**Density of states near the Fermi level and degree of spin polarisation near the Fermi level of crystals of space group P4/mmm**

The rows hold 6 crystals of space group P4/mmm. Their density of states near the Fermi level and degree of spin polarisation near the Fermi level are calculated values, obtained with PW91 in VASP. The structures were relaxed beforehand with PBE. Unlike the other values, mean atomic mass is taken directly from the formula.

```
crystal    mean atomic mass (u)  DOS within 0.2 eV of the Fermi level (states/eV per atom)  degree of spin polarisation (%)
ScTaCo2                   85.94                                                        1.2                              4.2
MnFeNi6                   57.87                                                        0.8                             35.0
Ba2VAlSe6                 82.64                                                        0.7                             47.6
LaFeSO2                   51.76                                                        0.6                             62.1
Ba2RuSnO6                 59.04                                                        0.4                             42.6
Ca2TiCrO6                 27.60                                                        0.3                             95.5
```

Where the degree of spin polarisation near the Fermi level is higher, the density of states near the Fermi level is mostly lower. Exceptions exist. Take Ba2VAlSe6: its degree of spin polarisation near the Fermi level, 47.6 %, is higher than that of Ba2RuSnO6, 42.6 %. Yet its density of states near the Fermi level, 0.7 states/eV per atom, is higher than that of Ba2RuSnO6, 0.4 states/eV per atom.

The mean degree of spin polarisation near the Fermi level is 66.7 % for the 3 crystals that contain oxygen, and 28.9 % for the rest. Ca2TiCrO6 has the highest degree of spin polarisation near the Fermi level in the table, 95.5 %. ScTaCo2 has the lowest degree of spin polarisation near the Fermi level, 4.2 %.